## Point defects in crystals that contain cadmium: calculated defect formation energy and density of states near the Fermi level

We report the defect formation energy and density of states near the Fermi level of 7 point defects in crystals that contain cadmium, calculated at the r2SCAN level with GPAW.

\begin{tabular}{lrrrr}
\hline
crystal & crystal structure & defect & defect formation energy (eV) & DOS within 0.4 eV of the Fermi level (states/eV per atom) \\
\hline
Li2CdPd & Heusler & Pd-on-Cd antisite, cell of 32 atoms & -0.2 & 0.29 \\
MgCdAg2 & Heusler & Cd-on-Mg antisite, cell of 32 atoms & 0.4 & 0.27 \\
Na2CdPb & F-43m & Cd vacancy, cell of 31 atoms & 0.6 & 0.21 \\
CdPd5As & P4/mmm & Cd interstitial, cell of 29 atoms & 0.8 & 0.28 \\
ScCd3 & P6\_3/mmc & Cd interstitial, cell of 25 atoms & 2.1 & 0.48 \\
Cd2SeS & R-3m & H interstitial, cell of 29 atoms & 0.9 & 0.07 \\
Li2CdAu & Heusler & Au-on-Li antisite, cell of 32 atoms & 0.1 & 0.27 \\
\hline
\end{tabular}

The data provide no clear evidence of a correlation between the defect formation energy and the density of states near the Fermi level.